Calculated elastic constant C44, volume per atom and bulk modulus for crystals of four elements

This table gathers calculated elastic constant C44, volume per atom and bulk modulus for 8 crystals of four elements. The calculations were done in UPET with PET-OMat-S.

```
crystal             C44 (GPa)  volume per atom (Å³)  bulk modulus (GPa)
Ti3Pt3SiGe2 (P3m1)         53                  17.6                 159
Lu2FeRuSi2 (P-4m2)         51                  17.7                 104
LaVSO2 (P4/mmm)            24                  15.5                 125
FeNi3Pd3Pt (P-4m2)         89                  13.3                 178
BaSrZnAs2 (P3m1)           24                  30.2                  35
Zr4Al2CN (P-3m1)           87                  17.0                 123
SrSnBi2O6 (Fm-3m)          34                  16.7                 113
Li2IrOsO6 (R-3)           109                  10.1                 164
```

On the whole, the bulk modulus goes up with the elastic constant C44: where the elastic constant C44 is higher, the bulk modulus tends to be higher too. Lu2FeRuSi2 and LaVSO2 go against this. Although Lu2FeRuSi2 has the higher elastic constant C44 of the two, 51 GPa against 24 GPa, its bulk modulus is lower, 104 GPa against 125 GPa.